The following values of mean nearest-neighbour distance and surface energy were obtained from PET-OMat-S calculations in UPET for 8 films with (010) faces that contain copper.

```
crystal	crystal structure	film	mean nearest-neighbour distance (Å)	surface energy (J/m²)
NiCu2Pt(010)	Cm	5.3 Å	2.483	1.90
NiCu5(010)	C2/m	7.5 Å	2.479	1.75
CoCuSi2(010)	Pmn2_1	5.2 Å	2.320	1.66
Cu4Pd(010)	I4/m	3.7 Å	2.510	1.57
AlCuAg2(010)	Cm	8.9 Å	2.572	1.13
CuPdSn2(010)	Pnnm	7.0 Å	2.641	0.70
Cu2GeS3(010)	Cc	16.7 Å	2.255	0.36
Cu2GeSe3(010)	Imm2	11.9 Å	2.377	0.25
```

The surface energy ranges from 0.25 J/m² for Cu2GeSe3(010) to 1.90 J/m² for NiCu2Pt(010). Within this table, the surface energy and the mean nearest-neighbour distance appear to be unrelated.